Calculated defect formation energy, maximum shift of a host atom and gap between filled and empty levels of oxygen interstitials

What follows is a table of 10 oxygen interstitials. The defect formation energy, maximum shift of a host atom and gap between filled and empty levels given for each were calculated in CP2K with PBE.

```
crystal      crystal structure                            defect  defect formation energy (eV)  max. shift of a host atom (Å)  gap between filled and empty levels (eV)
SiGe2Sn                  P-4m2  O interstitial, cell of 33 atoms                         -2.28                           0.58                                      0.00
ZnGeAs2                  I-42d  O interstitial, cell of 33 atoms                         -0.88                           0.50                                      0.04
LuNiSb            half-Heusler  O interstitial, cell of 25 atoms                         -1.18                           0.47                                      0.21
K2PtC2                   P-3m1  O interstitial, cell of 31 atoms                         -0.57                           0.63                                      0.34
SnO2                  P4_2/mnm  O interstitial, cell of 25 atoms                          4.59                           0.73                                      0.47
ZnSe               zinc blende  O interstitial, cell of 33 atoms                          0.36                           0.75                                      1.07
BaSr2Ti3O9              P4/mmm  O interstitial, cell of 31 atoms                          4.57                           0.48                                      1.31
Cs4TiGeCl12               R-3m  O interstitial, cell of 37 atoms                          0.44                           1.09                                      1.97
Hf3SnO8                  P-43m  O interstitial, cell of 25 atoms                          2.03                           1.13                                      3.05
ZrHfO4                  I4_1/a  O interstitial, cell of 25 atoms                          1.96                           0.64                                      4.10
```

A higher defect formation energy mostly goes together with a larger gap between filled and empty levels in this table, although some crystals depart from this. The O interstitial in SnO2 is an exception: its defect formation energy is higher than that of the O interstitial in Cs4TiGeCl12 (4.59 eV against 0.44 eV), yet its gap between filled and empty levels is smaller, 0.47 eV against 1.97 eV. Of all the crystals in the table, the O interstitial in ZrHfO4 has the largest gap between filled and empty levels, 4.10 eV, and the O interstitial in SiGe2Sn the smallest, 0.00 eV. Among the 4 crystals that contain oxygen, the mean gap between filled and empty levels is 2.23 eV. The remaining crystals have a mean of 0.60 eV. All defects considered here are neutral. Their energies refer to exchange of atoms with the pure elements.